## Calculated ionisation energy and band gap for sheets that contain selenium

This entry holds the ionisation energy and band gap of 9 sheets that contain selenium, as calculated with PBE in GPAW. All structures had first been relaxed using PBE+D3(BJ).

| crystal | form | ionisation energy (eV) | band gap (eV) |
|---|---|---|---|
| ZrSe2 | 2 layers | 5.99 | 0.344 |
| ZrSeS | single layer | 5.72 | 0.502 |
| SnSe2 | 4 layers | 5.64 | 0.580 |
| Ga3InSe2S2 | 2 layers | 5.53 | 1.573 |
| Sc2CdSe4 | parallel, Se over a deeper Se | 5.42 | 1.282 |
| Bi2Te2Se | single layer | 5.35 | 0.911 |
| MoSe2 | parallel, Se over Se | 5.27 | 1.384 |
| PtSnSe4 | 3 layers | 5.25 | 0.372 |
| PtSe2 | 2 layers | 4.80 | 0.208 |

The largest band gap in the table belongs to Ga3InSe2S2 (1.573 eV), the smallest to PtSe2 (0.208 eV). There is no clear link between band gap and ionisation energy in this set.